**Crystals that contain oxygen and their band gap on the k-point mesh, volume per atom and formation energy**

For 8 crystals that contain oxygen, we compute the band gap on the k-point mesh, volume per atom and formation energy with PBE+U, using VASP, and collect the results in the table below. A gap below 0.1 eV counts as zero.

```
crystal              gap on the k-point mesh (eV)  volume per atom (Å³)  formation energy (eV/atom)
VCrBeO4 (P2_1/c)                              2.1                   9.7                       −2.65
K2V2Al2O7 (Cm)                                1.7                  18.9                       −2.56
VMnO2F4 (P3_1)                                1.4                  13.1                       −2.61
Li5CrAg3O6 (P6_3cm)                           1.1                  11.8                       −1.57
Na2Fe3PdO6 (R-3m)                             0.9                  14.9                       −1.43
Co2Ag2Ge2O7 (Ama2)                            0.9                  14.2                       −1.43
K2Na2V2O5 (P2_1/c)                            0.8                  16.6                       −2.00
SrMn4Co3O12 (Im-3)                            0.0                  10.4                       −1.83
```

Of all the crystals here, K2V2Al2O7 shows the largest volume per atom, at 18.9 Å³, while VCrBeO4 shows the smallest volume per atom, at 9.7 Å³. In this table, the volume per atom and the formation energy show no clear relation.